Density, formation energy, density of states near the Fermi level and lattice parameter a of crystals of space group I4mm that contain nitrogen

For 14 crystals of space group I4mm that contain nitrogen, the table gives the density, formation energy, density of states near the Fermi level and lattice parameter a. These are calculated values, obtained with PBEsol in Quantum ESPRESSO 7.5.

| crystal | density (g/cm³) | formation energy (eV/atom) | DOS within 0.2 eV of the Fermi level (states/eV per atom) | a (Å) |
|---|---|---|---|---|
| Ti2VC2N | 5.5 | -1.133 | 0.423 | 2.97 |
| Ti2NbCN2 | 6.4 | -1.430 | 0.312 | 3.04 |
| ZrTiVN3 | 6.4 | -1.624 | 0.547 | 3.05 |
| ZrTi3NbN5 | 6.5 | -1.780 | 0.373 | 3.06 |
| ScInBiN3 | 8.3 | -0.277 | 0.101 | 3.36 |
| Ti2TaC2N | 8.6 | -1.203 | 0.339 | 3.06 |
| ZrHfAlN3 | 8.7 | -1.620 | 0.190 | 3.12 |
| ZrHfSiN3 | 8.9 | -1.247 | 0.134 | 3.10 |
| HfTiCrN3 | 8.9 | -1.479 | 0.362 | 3.05 |
| ZrHfTiN3 | 9.1 | -1.930 | 0.338 | 3.14 |
| HfTiNbN3 | 9.5 | -1.702 | 0.368 | 3.09 |
| Ti2VW2N5 | 10.3 | -1.048 | 0.479 | 2.98 |
| ZrHf2C2N | 11.1 | -1.354 | 0.203 | 3.25 |
| Hf2NbCN2 | 11.9 | -1.446 | 0.292 | 3.17 |

On the whole, the density of states near the Fermi level is lower where the lattice parameter a is larger, although this is a tendency and not a strict rule. One exception: HfTiNbN3 has a larger lattice parameter a than Ti2NbCN2 (3.09 Å against 3.04 Å), while its density of states near the Fermi level is higher (0.368 states/eV per atom against 0.312 states/eV per atom). Compare also Hf2NbCN2 with ZrHfSiN3: with 3.17 Å against 3.10 Å, the lattice parameter a of Hf2NbCN2 is larger, and still the density of states near the Fermi level of Hf2NbCN2 is higher, at 0.292 states/eV per atom against 0.134 states/eV per atom for ZrHfSiN3. Take ZrTiVN3 and Ti2TaC2N: their lattice parameters a (3.05 Å and 3.06 Å) are close, while their densities of states near the Fermi level (0.547 states/eV per atom and 0.339 states/eV per atom) are clearly apart.